# Computed volume per atom, formation energy and density for crystals of three elements

We calculated the volume per atom, formation energy and density of 11 crystals of three elements with PBE, running the calculations in VASP. The table gathers the results. Note the difference in origin: the mean atomic mass follows from the formula, not from the calculations.

| crystal | structure | mean atomic mass (u) | volume per atom (Å³) | formation energy (eV/atom) | density (g/cm³) |
|---|---|---|---|---|---|
| CoNiP | P-62m | 50 | 10.8 | -0.50 | 7.6 |
| SrSnS3 | Pnma | 61 | 24.5 | -1.01 | 4.1 |
| HfTaO4 | I4_1/a | 71 | 11.2 | -2.89 | 10.5 |
| ScAgF4 | R-3m | 38 | 13.7 | -2.88 | 4.6 |
| Cr2SiP | P-6m2 | 41 | 12.4 | -0.37 | 5.5 |
| Cu6PbO5 | I4mm | 56 | 12.6 | -0.33 | 7.3 |
| TiMo2N3 | P-3m1 | 47 | 10.0 | -0.80 | 7.8 |
| RuPb2O4 | I4/mmm | 83 | 14.3 | -0.97 | 9.6 |
| MgSn5As4 | P-42m | 92 | 30.5 | 0.08 | 5.0 |
| Cd3Se2S | Cm | 88 | 28.5 | -0.62 | 5.1 |
| Zn2CdSe3 | Imm2 | 80 | 25.5 | -0.67 | 5.2 |

In this table, mean atomic mass and volume per atom tend to move in the same direction, with a higher mean atomic mass in most cases pairing with a larger volume per atom. CoNiP and ScAgF4 run against this tendency. CoNiP has the higher mean atomic mass of the two (50 u and 38 u), while its volume per atom is smaller (10.8 Å³ and 13.7 Å³).

Averaged over the 3 crystals that contain oxygen, the volume per atom is 12.7 Å³, compared with 19.5 Å³ for the remaining crystals. The largest volume per atom belongs to MgSn5As4 (30.5 Å³), the smallest to TiMo2N3 (10.0 Å³).